# Project table of crystals of space group P-62m that contain phosphorus with net spin moment per atom, volume per atom and formation energy

We ran PBE calculations in VASP 6.6.1 on 9 crystals of space group P-62m that contain phosphorus and collected their net spin moment per atom, volume per atom and formation energy in the table below. The mean atomic mass is not a calculated result. It follows directly from the formula.

```
crystal    mean atomic mass (u)  net moment per atom (μB)  volume per atom (Å³)  formation energy (eV/atom)
MnCoP                      48.3                      1.01                 11.29                      −0.629
V3FeP2C                    40.4                      0.00                 11.41                      −0.611
V3MnP2C                    40.2                      0.22                 11.64                      −0.669
Co2P                       49.6                      0.36                 10.72                      −0.511
Fe2P                       47.6                      0.99                 11.11                      −0.473
V2Mn2P2C                   40.8                      0.53                 11.42                      −0.567
MnPtP                      93.7                      1.05                 14.33                      −0.364
CrFeNi2P2                  47.9                      0.55                 11.25                      −0.496
FeAgP                      64.9                      0.89                 14.99                       0.351
```

The largest volume per atom belongs to FeAgP, with 14.99 Å³, and the smallest volume per atom to Co2P, with 10.72 Å³. Knowing the volume per atom of a crystal here does not tell you much about its formation energy.